### Computed defect formation energy, maximum shift of a host atom, density of states near the Fermi level and outward shift of the neighbours of point defects in crystals that contain silver

The defect formation energy, maximum shift of a host atom, density of states near the Fermi level and outward shift of the neighbours shown here for 8 point defects in crystals that contain silver come from PBE calculations run in VASP 6.6.1.

| crystal | crystal structure | defect | defect formation energy (eV) | max. shift of a host atom (Å) | DOS within 0.4 eV of the Fermi level (states/eV per atom) | mean outward shift of neighbours (Å) |
|---|---|---|---|---|---|---|
| MgAg2 | C2/m | Mg vacancy, cell of 35 atoms | 0.77 | 0.12 | 0.3 | −0.03 |
| SrAg2 | Imma | Sr vacancy, cell of 23 atoms | 1.29 | 0.12 | 0.4 | −0.02 |
| AlAg3 | Cu3Au type | Al-on-Ag antisite, cell of 32 atoms | −0.10 | 0.06 | 0.3 | −0.02 |
| Al3CuAg2 | P3m1 | Cu-on-Al antisite (next to 3 Ag and 9 Al), cell of 24 atoms | 0.09 | 0.04 | 0.3 | −0.02 |
| ZnInAg6 | P4/mmm | Zn vacancy, cell of 31 atoms | 0.79 | 0.05 | 0.3 | −0.01 |
| AgW3 | P2/m | Ag-on-W antisite (site 2 of 2), cell of 24 atoms | 1.64 | 0.11 | 0.6 | 0.03 |
| Ag5Pb2O6 | P-31m | Ag-on-Pb antisite, cell of 26 atoms | 2.95 | 0.37 | 0.2 | 0.03 |
| AgSnSe2 | R-3m | Sn vacancy, cell of 27 atoms | 1.49 | 0.17 | 0.4 | 0.15 |

Outward shift of the neighbours ranges from −0.03 Å for the Mg vacancy in MgAg2 to 0.15 Å for the Sn vacancy in AgSnSe2. As a rule, a larger outward shift of the neighbours goes with a higher defect formation energy in this table, though not in every case. One exception is the Al-on-Ag antisite in AlAg3: its outward shift of the neighbours is larger than that of the Mg vacancy in MgAg2 (−0.02 Å against −0.03 Å), yet its defect formation energy is lower (−0.10 eV against 0.77 eV). Defect energies refer to neutral defects and to atoms exchanged with the pure elements.